In this table you will find 13 point defects in crystals that contain arsenic. I computed their outward shift of the neighbours, defect formation energy and maximum shift of a host atom with MACE-MPA-0, running MACE.

| crystal | crystal structure | defect | mean outward shift of neighbours (Å) | defect formation energy (eV) | max. shift of a host atom (Å) |
|---|---|---|---|---|---|
| Al2InAsP2 | Imm2 | As vacancy, cell of 29 atoms | −0.20 | 2.1 | 0.564 |
| Al5GaAs6 | Pmm2 | As-on-Al antisite (site 1 of 3), cell of 24 atoms | 0.07 | 1.9 | 0.076 |
| Al4As3P | P-43m | Al vacancy, cell of 31 atoms | −0.22 | 3.5 | 0.296 |
| InAs | wurtzite | In vacancy, +2% biaxial strain in the (0001) plane, cell of 35 atoms | −0.26 | 2.1 | 0.270 |
| AlGa2AsP2 | P3m1 | P-on-As antisite, cell of 24 atoms | −0.06 | −0.3 | 0.070 |
| Al3Sb2As | Imm2 | As-on-Sb antisite, cell of 30 atoms | −0.15 | −0.6 | 0.155 |
| WAs2 | C2/m | W vacancy, cell of 35 atoms | −0.03 | 1.0 | 0.140 |
| Al3SbAsP | P3m1 | Al-on-Sb antisite, cell of 24 atoms | −0.08 | 1.5 | 0.107 |
| BaCu4As2 | R-3m | As vacancy, cell of 27 atoms | −0.20 | 1.6 | 1.623 |
| Al5InAs5P | Cm | As vacancy (site 5 of 5), cell of 35 atoms | −0.32 | 2.7 | 0.935 |
| Ga5As3P2 | Imm2 | As vacancy (site 1 of 2), cell of 29 atoms | −0.43 | 2.7 | 0.509 |
| In3Sb2As | C222_1 | Sb-on-As antisite, cell of 24 atoms | 0.12 | 0.3 | 0.130 |
| GaInAs2 | R3m | Ga vacancy, cell of 27 atoms | −0.18 | 1.9 | 0.310 |

If I compare two crystals from the table, the one with the larger outward shift of the neighbours more often than not has the smaller maximum shift of a host atom. Compare the As vacancy in BaCu4As2 and the As vacancy in Ga5As3P2. The outward shift of the neighbours is −0.20 Å for the As vacancy in BaCu4As2 and −0.43 Å for the As vacancy in Ga5As3P2, the maximum shift of a host atom 1.623 Å and 0.509 Å. Here the crystal with the larger outward shift of the neighbours has the larger maximum shift of a host atom, contrary to the trend. Another exception I want to point out is the Sb-on-As antisite in In3Sb2As against the P-on-As antisite in AlGa2AsP2: the Sb-on-As antisite in In3Sb2As has the larger outward shift of the neighbours (0.12 Å versus −0.06 Å), but its maximum shift of a host atom of 0.130 Å is larger than the 0.070 Å of the P-on-As antisite in AlGa2AsP2. Of the crystals in the table, the As vacancy in BaCu4As2 has the largest maximum shift of a host atom (1.623 Å) and the P-on-As antisite in AlGa2AsP2 the smallest (0.070 Å).